**Volume per atom and bulk modulus of crystals of space group Cmcm**

Below are the volume per atom and bulk modulus of 12 crystals of space group Cmcm. The calculations used PET-MAD-S 1.6 as implemented in UPET.

\begin{tabular}{lrr}
\hline
crystal & volume per atom (Å³) & bulk modulus (GPa) \\
\hline
MgZnHF3 & 10.723 & 89.1 \\
HfTa2C3 & 11.486 & 244.8 \\
Zr2HfCN2 & 12.302 & 205.5 \\
HfTiCu2Ge2 & 15.192 & 134.3 \\
YIn2N3 & 15.536 & 138.7 \\
BaAsF & 23.908 & 45.4 \\
CsY2CuS4 & 24.349 & 57.5 \\
CsLi2Cl3 & 26.958 & 12.2 \\
CsNaCl2 & 30.712 & 19.9 \\
TlCdI3 & 37.241 & 19.7 \\
TlGeI3 & 37.280 & 19.2 \\
InPbI3 & 41.616 & 17.6 \\
\hline
\end{tabular}

HfTa2C3 has the highest bulk modulus in the table, 244.8 GPa, and CsLi2Cl3 has the lowest bulk modulus, 12.2 GPa. Crystals with a larger volume per atom mostly have a lower bulk modulus. The tendency does not hold for Zr2HfCN2 and MgZnHF3. Although Zr2HfCN2 has a larger volume per atom (12.302 Å³ against 10.723 Å³), its bulk modulus of 205.5 GPa is higher than the 89.1 GPa of MgZnHF3. The 3 crystals that contain hafnium have a mean bulk modulus of 194.9 GPa, the others a mean of 46.6 GPa.